Germanium vacancies in crystals that contain germanium and their computed outward shift of the neighbours, maximum shift of a host atom and defect formation energy

We computed outward shift of the neighbours, maximum shift of a host atom and defect formation energy with r2SCAN in VASP for 16 germanium vacancies in crystals that contain germanium, and the table gives the results.

| crystal | crystal structure | defect | mean outward shift of neighbours (Å) | max. shift of a host atom (Å) | defect formation energy (eV) |
|---|---|---|---|---|---|
| ZrHfGe2O8 | I-4 | Ge vacancy (site 1 of 2), cell of 23 atoms | 0.128 | 0.138 | 11.06 |
| YTaGe2O8 | I-4m2 | Ge vacancy (site 2 of 2), cell of 35 atoms | 0.070 | 0.322 | 10.40 |
| Ge3N4 | Fd-3m | Ge vacancy (4-fold site), cell of 27 atoms | 0.273 | 0.285 | 8.51 |
| Si5Ge | Imm2 | Ge vacancy, cell of 29 atoms | −0.237 | 0.487 | 4.03 |
| Si3Ge2 | R3m | Ge vacancy (site 4 of 4), cell of 29 atoms | −0.627 | 2.213 | 3.29 |
| Si5Ge3 | Amm2 | Ge vacancy (site 2 of 2), cell of 31 atoms | −0.622 | 2.206 | 3.16 |
| SiGe | Imm2 | Ge vacancy (next to 2 Ge and 2 Si), cell of 31 atoms | −0.195 | 0.269 | 3.12 |
| Si3Ge5 | P3m1 | Ge vacancy (site 1 of 5), cell of 31 atoms | −0.618 | 2.112 | 2.85 |
| Si3GeSn2 | P3m1 | Ge vacancy, cell of 23 atoms | −0.498 | 1.234 | 2.60 |
| SiGe3 | P-6m2 | Ge vacancy (site 2 of 3), cell of 31 atoms | −0.138 | 0.385 | 2.55 |
| Si4Ge3Sn | Pmm2 | Ge vacancy (site 1 of 2), cell of 31 atoms | −0.656 | 2.471 | 2.09 |
| Ge5Sn | P3m1 | Ge vacancy (site 5 of 5), cell of 23 atoms | −0.271 | 0.294 | 1.61 |
| GeSb2Te4 | – | Ge vacancy, sheet, cell of 27 atoms | −0.143 | 0.257 | 1.21 |
| GeTe | R3m | Ge vacancy, cell of 31 atoms | 0.024 | 0.150 | 0.57 |
| Ge4Te3S | Pm | Ge vacancy (next to 1 S and 5 Te), cell of 31 atoms | 0.023 | 0.269 | 0.36 |
| Ge3C | R3m | Ge vacancy (next to 1 C), cell of 27 atoms | 0.101 | 0.510 | 0.23 |

Of all entries, the Ge vacancy in Ge3N4 has the largest outward shift of the neighbours, at 0.273 Å, and the Ge vacancy in Si4Ge3Sn the smallest, at −0.656 Å. On the whole, a crystal with a larger outward shift of the neighbours usually has a smaller maximum shift of a host atom. The tendency does not hold for the Ge vacancy in Ge3C compared with the Ge vacancy in SiGe. Although the outward shift of the neighbours of the Ge vacancy in Ge3C is larger, at 0.101 Å against −0.195 Å, its maximum shift of a host atom of 0.510 Å is larger than the 0.269 Å of the Ge vacancy in SiGe. A further counterexample: the Ge vacancy in YTaGe2O8 has a larger outward shift of the neighbours than the Ge vacancy in GeSb2Te4, 0.070 Å compared with −0.143 Å, and still its maximum shift of a host atom (0.322 Å) is larger than that of the Ge vacancy in GeSb2Te4 (0.257 Å). The defect energies assume atoms are exchanged with the pure elements, and the defects carry no charge.